Young's modulus and density of states near the Fermi level of crystals of two elements

Entries: 10 crystals of two elements. For each, Young's modulus and density of states near the Fermi level as calculated with r2SCAN (GPAW 26.7.0).

```
crystal     structure  Young's modulus (GPa)  DOS within 0.2 eV of the Fermi level (states/eV per atom)
Li3In           Fm-3m                   38.1                                                       0.38
CoGe2          I4/mmm                  102.2                                                       0.51
Zn6Mo           Fm-3m                  132.0                                                       0.61
GaRu        CsCl type                  270.0                                                       0.83
Li2Zn          P6/mmm                   47.2                                                       0.35
SiGe        NiAs type                   88.8                                                       0.32
MoSi2          I4/mmm                  447.7                                                       0.07
Be2Ge    antifluorite                  154.2                                                       0.08
TaGe        rock salt                  190.7                                                       0.58
Al2Co          I4/mmm                  176.9                                                       0.47
```

In this set, density of states near the Fermi level does not follow Young's modulus in any clear way. Range of Young's modulus: from 38.1 GPa for Li3In to 447.7 GPa for MoSi2.